Collected below are the formation energies of 16 crystals that contain tantalum, obtained from PBE calculations carried out with VASP 6.6.1. The mean atomic mass is not a calculated result. It follows directly from the chemical formula.

| crystal | structure | formation energy (eV/atom) | mean atomic mass (u) |
|---|---|---|---|
| ScZrTiTaO8 | I-4 | -3.14 | 41 |
| Sc2TaNbO8 | Pmma | -3.11 | 41 |
| HfTaNbVO8 | Cmm2 | -2.82 | 53 |
| Ta5O12 | C2 | -2.67 | 65 |
| SrScTaZnO6 | F-43m | -2.37 | 47 |
| HfTa2Nb4N7 | Cm | -1.11 | 72 |
| TaNb5P6 | Imm2 | -1.02 | 69 |
| TaNb2CN2 | Imm2 | -0.90 | 68 |
| HfTa4NbC2N4 | P3m1 | -0.87 | 90 |
| Ta8C5 | R-3m | -0.60 | 116 |
| Ti3Ta5C4 | P3m1 | -0.55 | 91 |
| TaNb2WC2 | P3m1 | -0.47 | 96 |
| Ti2TaNbSi4 | Pmmm | -0.40 | 60 |
| TaSiGe | I4mm | -0.27 | 94 |
| TaNb2Fe9 | P6_3mc | -0.12 | 72 |
| TaVH | Fdd2 | -0.10 | 78 |

Within this set, TaVH shows the highest formation energy and ScZrTiTaO8 the lowest. Crystals with a higher mean atomic mass tend to have a higher formation energy as well. A comparison of Ta8C5 with TaNb2Fe9 runs the other way. With 116 u against 72 u, the mean atomic mass of Ta8C5 is higher, while its formation energy, -0.60 eV/atom against -0.12 eV/atom, is lower. A further exception is provided by HfTa2Nb4N7 and Ti2TaNbSi4. Although HfTa2Nb4N7 has the higher mean atomic mass (72 u against 60 u), its formation energy is lower than that of Ti2TaNbSi4 (-1.11 eV/atom against -0.40 eV/atom). Taken together, the 5 crystals that contain oxygen reach a mean formation energy of -2.82 eV/atom. For the remaining crystals the mean is -0.58 eV/atom. Not all of these crystals need exist outside of calculation. Results of this kind leave open whether they can be made.